Calculated band gap, ionisation energy and electron affinity of films that contain oxygen

For 6 films that contain oxygen, we calculated the band gap, ionisation energy and electron affinity with AM05, using SIESTA. The results are collected in the table below. Before the calculations reported here, each structure was relaxed with HSE06.

```
crystal        crystal structure    film  band gap (eV)  ionisation energy (eV)  electron affinity (eV)
GeO2(10-11)               P3_121  13.8 Å            0.7                   7.387                     6.7
CaMoO4(101)               I4_1/a   4.7 Å            4.4                   6.827                     2.4
YVO4(101)                 I4_1/a  13.7 Å            3.1                   5.746                     2.7
AlAgO2(10-10)           P6_3/mmc   5.0 Å            1.3                   5.157                     3.9
LaZnPO(101)               P4/nmm   7.3 Å            1.2                   2.853                     1.6
Sr3SiO(001)                 Pnma   3.5 Å            0.3                   1.324                     1.0
```

On the whole, the ionisation energy rises with the electron affinity. AlAgO2(10-10) and CaMoO4(101) run against this pattern. AlAgO2(10-10) has the larger electron affinity (3.9 eV vs. 2.4 eV), and still its ionisation energy, 5.157 eV, is lower than the 6.827 eV found for CaMoO4(101). Looking at the electron affinity, the largest value belongs to GeO2(10-11) (6.7 eV) and the smallest to Sr3SiO(001) (1.0 eV).